Calculated band gap and volume per atom of crystals of space group Immm that contain oxygen

The band gap and volume per atom of 13 crystals of space group Immm that contain oxygen were obtained from LDA calculations performed with SIESTA and are collected in the table. The mean atomic mass is not a result of the calculations but follows directly from the chemical formula.

| crystal | mean atomic mass (u) | band gap (eV) | volume per atom (Å³) |
|---|---|---|---|
| Hf3TiO8 | 59.28 | 2.592 | 11.60 |
| Ge3SnO8 | 38.72 | 0.897 | 10.10 |
| GaO | 42.86 | 1.836 | 13.22 |
| Ca2CuO3 | 31.95 | 0.000 | 11.85 |
| TiGe3O8 | 32.81 | 1.463 | 9.61 |
| MoSn3O8 | 48.34 | 0.000 | 12.04 |
| NbVSn2O8 | 42.44 | 0.000 | 11.47 |
| WSiGe2O8 | 40.43 | 0.000 | 9.51 |
| Sc2TaNbO8 | 40.98 | 2.140 | 11.50 |
| VSn3O8 | 44.59 | 0.181 | 11.52 |
| TiNb3O8 | 37.88 | 0.000 | 11.16 |
| Zr3TiO8 | 37.46 | 2.500 | 11.89 |
| Na2NiO2 | 27.33 | 0.406 | 11.65 |

The volume per atom ranges from 9.51 Å³ for WSiGe2O8 to 13.22 Å³ for GaO. From the values obtained, no clear connection between the volume per atom and the band gap is found. For Sc2TaNbO8 and VSn3O8, the volume per atom is nearly identical (11.50 Å³ and 11.52 Å³), but the band gap differs markedly (2.140 eV and 0.181 eV).

With LDA, volumes are generally obtained slightly too small, and densities correspondingly slightly too high.